**Data set: crystals of the Cu3Au type and their lattice parameter a and Young's modulus**

Each row of the table is one of 7 crystals of the Cu3Au type. The columns give lattice parameter a and Young's modulus, calculated with PET-OMAD-S and the program UPET 0.3.1.

| crystal | a (Å) | Young's modulus (GPa) |
|---|---|---|
| PdRh3 | 3.80 | 339 |
| ZnPt3 | 3.87 | 189 |
| CuAg3 | 3.95 | 108 |
| Ag3Hg | 4.12 | 94 |
| Al3Cu | 3.89 | 89 |
| Ag3As | 4.08 | 77 |
| Zn3Sb | 4.16 | 10 |

The highest Young's modulus in the table belongs to PdRh3, at 339 GPa. The lowest belongs to Zn3Sb, at 10 GPa. The Young's modulus and the lattice parameter a are roughly opposed here. A higher Young's modulus generally comes with a smaller lattice parameter a. An exception to the trend: CuAg3 has a higher Young's modulus than Al3Cu (108 GPa against 89 GPa), but a larger lattice parameter a (3.95 Å against 3.89 Å).